For 11 crystals of space group P4/mmm, density, Debye temperature, shear modulus and Poisson's ratio were calculated with PBE using VASP. The results are tabulated below.

```json
[
  {"crystal": "LiNiH2", "density (g/cm³)": 4.354, "elastic Debye temperature (K)": 684.70, "shear modulus (GPa)": 65, "Poisson's ratio": 0.249},
  {"crystal": "TaMoC2", "density (g/cm³)": 11.521, "elastic Debye temperature (K)": 603.41, "shear modulus (GPa)": 188, "Poisson's ratio": 0.260},
  {"crystal": "ZrHfN2", "density (g/cm³)": 10.389, "elastic Debye temperature (K)": 557.77, "shear modulus (GPa)": 154, "Poisson's ratio": 0.253},
  {"crystal": "HfNbN2", "density (g/cm³)": 11.069, "elastic Debye temperature (K)": 538.64, "shear modulus (GPa)": 146, "Poisson's ratio": 0.282},
  {"crystal": "RbNaTa2O6", "density (g/cm³)": 7.217, "elastic Debye temperature (K)": 537.53, "shear modulus (GPa)": 105, "Poisson's ratio": 0.265},
  {"crystal": "Ba2ScTaO6", "density (g/cm³)": 6.865, "elastic Debye temperature (K)": 496.95, "shear modulus (GPa)": 93, "Poisson's ratio": 0.236},
  {"crystal": "La2PN", "density (g/cm³)": 5.694, "elastic Debye temperature (K)": 353.27, "shear modulus (GPa)": 54, "Poisson's ratio": 0.244},
  {"crystal": "CuMo", "density (g/cm³)": 9.518, "elastic Debye temperature (K)": 329.27, "shear modulus (GPa)": 53, "Poisson's ratio": 0.377},
  {"crystal": "MgZnSe2", "density (g/cm³)": 5.102, "elastic Debye temperature (K)": 324.96, "shear modulus (GPa)": 36, "Poisson's ratio": 0.264},
  {"crystal": "Ba2ZnHgO4", "density (g/cm³)": 6.489, "elastic Debye temperature (K)": 230.00, "shear modulus (GPa)": 22, "Poisson's ratio": 0.310},
  {"crystal": "Cd3SnTe4", "density (g/cm³)": 6.756, "elastic Debye temperature (K)": 190.10, "shear modulus (GPa)": 21, "Poisson's ratio": 0.297}
]
```

In most cases, the shear modulus increases as the density does. An exception: the density of Cd3SnTe4 is higher than that of LiNiH2 (6.756 g/cm³ against 4.354 g/cm³), whereas its shear modulus is lower (21 GPa against 65 GPa).

With PBE, volumes usually come out slightly large and densities correspondingly slightly low.